Comparison of change in volume per atom and distance to the site's neighbours across point defects in crystals that contain nitrogen

For 8 point defects in crystals that contain nitrogen, the change in volume per atom and distance to the site's neighbours were calculated with SG4 in VASP. The results follow.

```
crystal	crystal structure	defect	change in volume (%)	mean distance to neighbours (Å)
LuYN2	P-3m1	16.7% S	6.45	2.72
MoN	P6_3mc	4.17% Ir	0.34	2.21
AlGa7N8	P3m1	4.17% C	0.43	1.95
BN	wurtzite	As-doped, cell of 72 atoms	3.18	1.83
Hf2CN4	P-3m1	Sn-doped, cell of 28 atoms	0.83	2.09
InN	wurtzite	Bi-doped, cell of 36 atoms	1.51	2.30
Y2CN2O2	P6_3/mmc	Si-doped, cell of 42 atoms	1.75	1.58
AlN	wurtzite	Cl-doped, cell of 72 atoms	2.37	2.38
```

Of all entries, LuYN2 with 16.7% S has the largest change in volume per atom, at 6.45 %. MoN with 4.17% Ir has the smallest, at 0.34 %. The distance to the site's neighbours and the change in volume per atom show no evident connection here.